# Calculated degree of spin polarisation near the Fermi level and Fermi velocity of crystals of four elements

The values below are calculated, not measured. They give the degree of spin polarisation near the Fermi level and Fermi velocity of 7 crystals of four elements, from PBEsol runs in FLEUR. The calculations do not give the mean atomic mass. We obtain it from the formula.

| crystal | mean atomic mass (u) | degree of spin polarisation (%) | mean Fermi velocity (×10⁵ m/s) |
|---|---|---|---|
| CoCuAgMo (F-43m) | 81.6 | 57.24 | 1.91 |
| CrCuTeSe (P3m1) | 80.5 | 65.28 | 3.31 |
| TiWCN (P3m1) | 64.4 | 3.76 | 2.35 |
| MnCoTeSe (P3m1) | 80.1 | 9.30 | 3.05 |
| CdCoIrSi (P4mm) | 97.9 | 4.69 | 3.90 |
| TiCuAgW (P4mm) | 100.8 | 4.38 | 3.06 |
| MnNiRhSn (F-43m) | 83.8 | 31.81 | 4.07 |

The degree of spin polarisation near the Fermi level ranges from 3.76 % for TiWCN to 65.28 % for CrCuTeSe. We see no clear link between the degree of spin polarisation near the Fermi level and the Fermi velocity in these data. The mean degree of spin polarisation near the Fermi level is 42.30 % for the 3 crystals that contain copper, and 12.39 % for the rest.